The entries of the following table give the band gap and effective hole mass of 8 crystals of two elements, as computed with mBJ in VASP 6.6.1. All structures entering these calculations had previously been relaxed with PBEsol. The column for the mean atomic mass requires no calculation, as its values are determined by the chemical formula alone.

```
crystal             mean atomic mass (u)  band gap (eV)  hole mass (mₑ)
BN (wurtzite)                      12.41          6.692             0.7
ZnS (R3m)                          48.72          3.836             0.6
Rb2S (Pnma)                        67.67          4.342             2.5
Si4Ge (R3m)                        36.99          1.177             0.2
HfO2 (fluorite)                    70.16          5.787             0.8
BeTe (zinc blende)                 68.31          2.642             0.3
BN (zinc blende)                   12.41          5.800             0.6
GaN (wurtzite)                     41.87          3.118             0.6
```

- Of the crystals listed, BN (wurtzite) has the largest band gap (6.692 eV), while the smallest band gap belongs to Si4Ge (1.177 eV).
- On the whole, the band gap follows the effective hole mass, with crystals of larger effective hole mass mostly showing a larger band gap.
- The trend does not hold for every pair. For Rb2S the effective hole mass is 2.5 mₑ, larger than the 0.7 mₑ of BN (wurtzite), but the band gap of Rb2S is 4.342 eV, which is smaller than the 6.692 eV found for BN (wurtzite).
- Separating the table into the 3 crystals that contain nitrogen and the rest gives mean values of the band gap of 5.203 eV and 3.557 eV respectively.